### Crystals of space group C2 that contain oxygen: volume per atom, minimum optical phonon frequency and density

The table below holds calculated values of volume per atom, minimum optical phonon frequency and density for 10 crystals of space group C2 that contain oxygen. All of them come from rigid-ion Morse runs in LAMMPS.

```
crystal     volume per atom (Å³)  min. optical phonon at Γ (cm⁻¹)  density (g/cm³)
MgGe3O7                    11.34                            -40.1             4.71
ZnGe3O7                    11.26                             26.7             5.30
MgSi2GeO7                  10.47                             33.0             3.82
Si3GeO8                    14.49                             87.8             2.72
SiSn3O8                    12.36                             72.9             5.74
ZrSi2GeO8                  16.11                             74.5             2.99
CaZn2O3                    13.47                            101.6             4.50
ZnSi2GeO7                  10.42                             55.7             4.44
Si2SnO6                    14.82                            101.2             3.37
ZrTiGe4O12                 13.52                            108.7             4.24
```

Of all entries, ZrTiGe4O12 reaches the highest minimum optical phonon frequency (108.7 cm⁻¹), while MgGe3O7 stays at the lowest (-40.1 cm⁻¹). In most pairs of crystals, the one with the higher minimum optical phonon frequency also has the larger volume per atom. CaZn2O3 breaks the pattern relative to ZrSi2GeO8. Its minimum optical phonon frequency is higher (101.6 cm⁻¹ against 74.5 cm⁻¹), and still its volume per atom is smaller (13.47 Å³ against 16.11 Å³). The tendency fails again for ZnSi2GeO7 against MgGe3O7. With 55.7 cm⁻¹, ZnSi2GeO7 has a higher minimum optical phonon frequency than MgGe3O7 with -40.1 cm⁻¹, while its volume per atom, 10.42 Å³, is smaller than the 11.34 Å³ of MgGe3O7. Of the crystals, 7 contain germanium. Their mean minimum optical phonon frequency is 49.5 cm⁻¹, compared with 91.9 cm⁻¹ for the rest.

A negative entry in the phonon table marks an imaginary frequency. Such a mode shows that the structure is not stable in this form.